Density, band gap and lattice parameter a in a set of crystals with the zinc-blende structure

This table covers density, band gap and lattice parameter a for 10 crystals with the zinc-blende structure. The numbers come from calculations. They were run in Quantum ESPRESSO with AM05.

\begin{tabular}{lrrr}
\hline
crystal & density (g/cm³) & band gap (eV) & a (Å) \\
\hline
GePb & 7.328 & 0.00 & 6.330 \\
HgTe & 7.724 & 0.00 & 6.559 \\
BP & 2.998 & 1.10 & 4.524 \\
AlP & 2.335 & 1.50 & 5.483 \\
CdO & 6.485 & 0.00 & 5.086 \\
SrO & 3.996 & 2.60 & 5.564 \\
InP & 4.724 & 0.58 & 5.896 \\
ZnS & 4.196 & 2.12 & 5.363 \\
NiO & 5.790 & 0.00 & 4.409 \\
SiSn & 4.501 & 0.48 & 6.006 \\
\hline
\end{tabular}

The top value of the density belongs to HgTe: 7.724 g/cm³. The bottom value belongs to AlP: 2.335 g/cm³. The density and the band gap tend to move in opposite directions. A higher density usually comes with a smaller band gap.

SrO and AlP break this trend. SrO has the higher density of the two, 3.996 g/cm³ against 2.335 g/cm³. Yet its band gap is larger: 2.60 eV against 1.50 eV. Averages help here. The 3 crystals that contain phosphorus reach a mean density of 3.352 g/cm³. The rest give a mean of 5.717 g/cm³.